The density, minimum optical phonon frequency and lattice parameter a reported here for 12 crystals of space group I-42d are calculated values. They were obtained with UPET, using PET-OMAD-S+D3(BJ). Mean atomic masses were obtained from the chemical formulas rather than from the calculations.

```json
[
  {"crystal": "Be2SeS", "density (g/cm³)": 3.57, "mean atomic mass (u)": 32.3, "min. optical phonon at Γ (cm⁻¹)": 153.54, "a (Å)": 4.94},
  {"crystal": "MgGeN2", "density (g/cm³)": 4.49, "mean atomic mass (u)": 31.2, "min. optical phonon at Γ (cm⁻¹)": 246.50, "a (Å)": 4.67},
  {"crystal": "CdSiAs2", "density (g/cm³)": 5.24, "mean atomic mass (u)": 72.6, "min. optical phonon at Γ (cm⁻¹)": 38.74, "a (Å)": 5.82},
  {"crystal": "MgSiN2", "density (g/cm³)": 3.20, "mean atomic mass (u)": 20.1, "min. optical phonon at Γ (cm⁻¹)": 293.44, "a (Å)": 4.60},
  {"crystal": "ZnGeAs2", "density (g/cm³)": 5.50, "mean atomic mass (u)": 72.0, "min. optical phonon at Γ (cm⁻¹)": 62.96, "a (Å)": 5.60},
  {"crystal": "MgSnN2", "density (g/cm³)": 5.20, "mean atomic mass (u)": 42.8, "min. optical phonon at Γ (cm⁻¹)": 158.84, "a (Å)": 4.80},
  {"crystal": "ZnGeSb2", "density (g/cm³)": 5.85, "mean atomic mass (u)": 95.4, "min. optical phonon at Γ (cm⁻¹)": 46.12, "a (Å)": 6.01},
  {"crystal": "ZnGeP2", "density (g/cm³)": 4.34, "mean atomic mass (u)": 50.0, "min. optical phonon at Γ (cm⁻¹)": 88.96, "a (Å)": 5.38},
  {"crystal": "BeSnAs2", "density (g/cm³)": 5.44, "mean atomic mass (u)": 69.4, "min. optical phonon at Γ (cm⁻¹)": 69.50, "a (Å)": 5.52},
  {"crystal": "GaCuSe2", "density (g/cm³)": 5.82, "mean atomic mass (u)": 72.8, "min. optical phonon at Γ (cm⁻¹)": 54.88, "a (Å)": 5.51},
  {"crystal": "Hf2SiN4", "density (g/cm³)": 8.79, "mean atomic mass (u)": 63.0, "min. optical phonon at Γ (cm⁻¹)": 97.90, "a (Å)": 7.16},
  {"crystal": "CdSiP2", "density (g/cm³)": 4.13, "mean atomic mass (u)": 50.6, "min. optical phonon at Γ (cm⁻¹)": 58.09, "a (Å)": 5.60}
]
```

Where the minimum optical phonon frequency is higher, the mean atomic mass is mostly lower. An exception to this trend is BeSnAs2: its minimum optical phonon frequency is higher than that of CdSiP2 (69.50 cm⁻¹ vs 58.09 cm⁻¹), yet its mean atomic mass is higher (69.4 u vs 50.6 u).